For 13 point defects in crystals that contain sulfur, the change in volume per atom, maximum gap near the Fermi level and distance to the site's neighbours were obtained from r2SCAN+D3(BJ) calculations in the unnamed plane-wave code and are collected in the following table.

| crystal | crystal structure | defect | change in volume (%) | max. gap near the Fermi level (eV) | mean distance to neighbours (Å) |
|---|---|---|---|---|---|
| CuCSN | R3m | 12.5% Cd | 4.2 | 1.465 | 2.2048 |
| WS2 | P6_3/mmc | Zr-doped, cell of 24 atoms | 2.1 | 0.441 | 2.4942 |
| GeS2 | P4_2/nmc | Pb-doped, cell of 54 atoms | 1.4 | 1.108 | 2.4905 |
| As2S3 | C2/m | 12.5% Sn | 0.9 | 0.808 | 2.6253 |
| WMoSe2S2 | P3m1 | Br-doped, cell of 36 atoms | 0.8 | 0.449 | 2.6394 |
| SnSeS | P3m1 | Cl-doped, cell of 36 atoms | 0.7 | 0.573 | 2.7736 |
| SnS2 | R-3m | Zr-doped, cell of 36 atoms | 0.2 | 1.028 | 2.5829 |
| PtSnSe2S2 | Imm2 | 6.25% Cl | 0.1 | 0.373 | 2.6314 |
| Cd2SeS | P-4m2 | P-doped, cell of 32 atoms | -0.1 | 1.097 | 2.4926 |
| SiS2 | Ibam | Ga-doped, cell of 36 atoms | -0.2 | 3.076 | 2.2732 |
| CdCu2SiS4 | Pmn2_1 | Ag-doped, cell of 32 atoms | -0.4 | 1.697 | 2.5188 |
| Bi2Te2S | R-3m | 14.3% Si | -0.9 | 0.596 | 2.9399 |
| ZrS2 | CdI2 type | P-doped, cell of 27 atoms | -1.4 | 0.807 | 2.5847 |

The maximum gap near the Fermi level ranges from 0.373 eV for PtSnSe2S2 with 6.25% Cl to 3.076 eV for Ga-doped SiS2. A larger maximum gap near the Fermi level is generally accompanied by a smaller distance to the site's neighbours, although the trend is not strict. Contrary to this tendency, As2S3 with 12.5% Sn has a larger maximum gap near the Fermi level than Zr-doped WS2 (0.808 eV against 0.441 eV), while its distance to the site's neighbours is larger (2.6253 Å against 2.4942 Å).